Listed below are 10 crystals of two elements together with their effective electron mass, effective hole mass and mean nearest-neighbour distance, as obtained from calculations with PBE+D3(BJ) in GPAW.

```
crystal          electron mass (mₑ)  hole mass (mₑ)  mean nearest-neighbour distance (Å)
InSe (P6_3/mmc)                0.07            0.13                                 2.65
CdSe (wurtzite)                0.06            0.19                                 2.64
SnSe2 (Ibam)                   0.46            0.47                                 2.57
AuI (P4_2/ncm)                 0.52            0.52                                 2.66
HfS2 (P6_3mc)                  0.56            0.74                                 2.54
MgO (wurtzite)                 0.35            1.02                                 1.98
MgCl2 (Ibam)                   0.41            1.23                                 2.37
MgCl2 (R-3m)                   0.38            1.23                                 2.50
VCl2 (C2/m)                    1.69            2.47                                 2.45
PCl5 (P2_1/c)                  1.43            3.49                                 2.08
```

The largest mean nearest-neighbour distance in the table belongs to AuI (2.66 Å), whereas the smallest mean nearest-neighbour distance is found for MgO (1.98 Å). Ordering the crystals by effective hole mass shows that the mean nearest-neighbour distance mostly runs the other way. Those with a larger effective hole mass usually have a smaller mean nearest-neighbour distance. The trend does not hold for all pairs. The effective hole mass of VCl2 is larger than that of MgO (2.47 mₑ against 1.02 mₑ), but its mean nearest-neighbour distance is larger (2.45 Å against 1.98 Å).